Below are calculated values of the distance to the site's neighbours and maximum gap near the Fermi level for 12 point defects in crystals that contain lanthanum. The method is PBE, and the program is VASP.

| crystal | crystal structure | defect | mean distance to neighbours (Å) | max. gap near the Fermi level (eV) |
|---|---|---|---|---|
| KLaTi2O6 | Amm2 | N-doped, cell of 30 atoms | 1.97 | 1.407 |
| LaYNb2O8 | C2 | N-doped, cell of 24 atoms | 1.97 | 2.494 |
| LaTaO4 | Cmc2_1 | 6.25% N | 2.04 | 2.023 |
| LiLaSO | P4/nmm | 25% Hf | 2.07 | 2.398 |
| La5YO9 | P3m1 | 20% Zr | 2.35 | 2.718 |
| LaCuSeO | P4/nmm | As-doped, cell of 32 atoms | 2.43 | 1.421 |
| LaYTa2O8 | P2 | 12.5% Cl | 2.50 | 3.823 |
| Ba2LaNbO6 | C2/m | Cl-doped, cell of 30 atoms | 2.57 | 3.193 |
| Sr2LaFeO6 | R-3 | Ba-doped, cell of 30 atoms | 2.83 | 0.606 |
| Li3LaSbP | P3m1 | 8.33% Mg | 2.93 | 0.270 |
| LaCl3 | P6_3/m | S-doped, cell of 24 atoms | 3.30 | 2.347 |
| LaClO | P4/nmm | S-doped, cell of 24 atoms | 3.49 | 3.065 |

The maximum gap near the Fermi level does not follow the distance to the site's neighbours in any clear way in this table.